**Substitution energy and change in volume per atom for a set of point defects in crystals that contain selenium**

This entry collects 12 point defects in crystals that contain selenium. For each one, the substitution energy and change in volume per atom were calculated with PBEsol, and the runs were done in the unnamed plane-wave code.

```
crystal       crystal structure                                                              defect  substitution energy (eV)  change in volume (%)
Zn3TeSeS                   P3m1                                          Bi-doped, cell of 36 atoms                     2.925                 2.331
Zn7TeSe2S4                  R3m                                          Bi-doped, cell of 42 atoms                     2.701                 2.216
AlCuSe2                   I-42d                                          Sn-doped, cell of 32 atoms                     2.860                 1.578
ZnInAsSe                    R3m                                          Ga-doped, cell of 28 atoms                     0.907                 1.358
Ga2AgAsSe2                I-4m2                                          Ge-doped, cell of 30 atoms                     1.293                 0.799
Ag4TeSe5                   I4/m                                          Cl-doped, cell of 30 atoms                    -0.639                 0.493
Ag2HgSnSe2S2                 C2                                          As-doped, cell of 32 atoms                     1.066                 0.455
AlAgSeS                     R3m  As-doped, +3% biaxial strain in the (0001) plane, cell of 28 atoms                     0.842                 0.268
La2SeS                   P4/mmm                                          Cl-doped, cell of 32 atoms                     0.881                 0.030
Mg2CdSeS2                Cmc2_1                                          Au-doped, cell of 36 atoms                     3.905                -0.342
Ti3Se4                   P6_3/m                                          Mo-doped, cell of 28 atoms                     1.929                -0.729
MgZn4Se4S                   R3m                                           B-doped, cell of 30 atoms                     3.522                -1.769
```

The substitution energy spans a range from -0.639 eV for Cl-doped Ag4TeSe5 up to 3.905 eV for Au-doped Mg2CdSeS2, which mark the lowest and highest values in the set. The change in volume per atom does not appear to depend in any clear way on the substitution energy for these crystals. Averaged over the 4 crystals that contain silver, the substitution energy is 0.640 eV, compared with 2.454 eV for the rest. These are neutral defects. Any atom added or removed is taken from or given to the pure element.